# Computed elastic constant C12, Poisson's ratio and maximum zone-centre phonon frequency without LO shift of crystals that contain zinc

For 10 crystals that contain zinc, the elastic constant C12, Poisson's ratio and maximum zone-centre phonon frequency without LO shift given here come from rigid-ion Morse calculations run in LAMMPS 22 Jul 2025.

```
crystal    structure  C12 (GPa)  Poisson's ratio  max. phonon at Γ, no LO shift (cm⁻¹)
CaZnO2           R3m         70             0.30                                633.30
Ca4ZnO5         I4/m         78             0.26                                563.37
MgZn2O3         P3m1        114             0.38                                683.78
ZrZnO3           R-3        118             0.35                                786.81
CaZn5O6         P31m        125             0.39                                689.18
MgZn5O6         P31m        135             0.38                                653.03
Zn4SiSnO8      F-43m        137             0.35                                918.30
ZnO         wurtzite        140             0.38                                658.32
ZnCr4CoO8      F-43m        151             0.32                                835.81
MgZnAl4O8      F-43m        188             0.33                                951.42
```

A higher maximum zone-centre phonon frequency without LO shift generally goes with a higher elastic constant C12 across these crystals. Compare ZrZnO3 with ZnO: the maximum zone-centre phonon frequency without LO shift is 786.81 cm⁻¹ against 658.32 cm⁻¹, while the elastic constant C12 is 118 GPa against 140 GPa, so the elastic constant C12 of ZrZnO3 is lower despite its higher maximum zone-centre phonon frequency without LO shift. The mean elastic constant C12 is 91 GPa for the 3 crystals that contain calcium and 140 GPa for all others.